## Comparing formation energy, band gap and volume per atom across crystals of three elements

The formation energy, band gap and volume per atom shown below were not measured but calculated, with r2SCAN+D3(BJ) in the unnamed code, for 16 crystals of three elements. The values of mean atomic mass are not outcomes of the calculations but follow from the formula of each crystal.

| crystal | formation energy (eV/atom) | band gap (eV) | mean atomic mass (u) | volume per atom (Å³) |
|---|---|---|---|---|
| Sb4Te3S3 (P2/m) | -0.185 | 0.00 | 97 | 28.48 |
| Ta2Al5Cu (P4/mmm) | -0.228 | 0.00 | 70 | 15.22 |
| Hg6Se5S (R3) | -0.239 | 0.00 | 136 | 28.46 |
| GaAuO2 (P4/mmm) | -0.500 | 0.00 | 75 | 13.03 |
| ScB3N4 (Imm2) | -0.552 | 0.00 | 17 | 10.56 |
| W2Se3S (P-3m1) | -0.705 | 0.82 | 106 | 19.85 |
| Ga2SnI6 (R3) | -0.787 | 2.22 | 113 | 40.57 |
| Ca2PN3 (Cmce) | -1.414 | 3.14 | 26 | 12.34 |
| Zr2SeS3 (Cm) | -1.805 | 1.02 | 60 | 23.50 |
| Zr3Hf2S10 (C2/m) | -1.886 | 1.21 | 63 | 22.58 |
| AlAgO2 (P3m1) | -2.149 | 1.76 | 42 | 10.56 |
| KYS2 (R-3m) | -2.294 | 2.71 | 48 | 25.39 |
| YIn3O6 (Pc) | -2.353 | 2.51 | 53 | 12.64 |
| ZrGeO4 (Cmmm) | -2.695 | 2.01 | 38 | 11.04 |
| Ba3MoO6 (C2/m) | -2.830 | 2.36 | 60 | 16.70 |
| Zr3SnO8 (Immm) | -3.244 | 3.25 | 43 | 12.61 |

Averaged over the 6 crystals that contain oxygen, the volume per atom is 12.76 Å³. For all the other crystals, the average is 22.70 Å³. The volume per atom and the mean atomic mass generally go up together here: where the volume per atom is larger, the mean atomic mass is usually higher too. The comparison of KYS2 with GaAuO2 goes against the trend. Although KYS2 has the larger volume per atom of the two, 25.39 Å³ rather than 13.03 Å³, its mean atomic mass is lower: 48 u against 75 u.